### Computed band gap, mean nearest-neighbour distance and ionisation energy of films that contain oxygen

The table lists band gap, mean nearest-neighbour distance and ionisation energy for 7 films that contain oxygen. All values were calculated with LDA in CP2K 2026.2.

```
crystal        crystal structure    film  band gap (eV)  mean nearest-neighbour distance (Å)  ionisation energy (eV)
KScO2(11-20)                R-3m   4.8 Å          2.260                                 2.18                   3.931
SnO2(001)                  Fd-3m  11.2 Å          1.119                                 2.06                   6.730
GeO2(001)                 rutile   8.7 Å          0.782                                 1.79                   7.146
ZnO(110)             zinc blende  11.3 Å          1.089                                 1.91                   6.278
Mg3Zn2O5(010)               Immm   6.4 Å          2.348                                 2.09                   5.299
MgZnO2(110)               P4/mmm   8.6 Å          1.238                                 2.10                   4.725
TiSiO4(100)                 Cmmm  12.6 Å          1.105                                 1.77                   7.890
```

Of all entries, Mg3Zn2O5(010) has the largest band gap (2.348 eV) and GeO2(001) the smallest (0.782 eV). Crystals with a larger band gap mostly have a larger mean nearest-neighbour distance as well. Mg3Zn2O5(010) and KScO2(11-20) go against this: Mg3Zn2O5(010) has the larger band gap of the two (2.348 eV against 2.260 eV), yet its mean nearest-neighbour distance is smaller, 2.09 Å against 2.18 Å.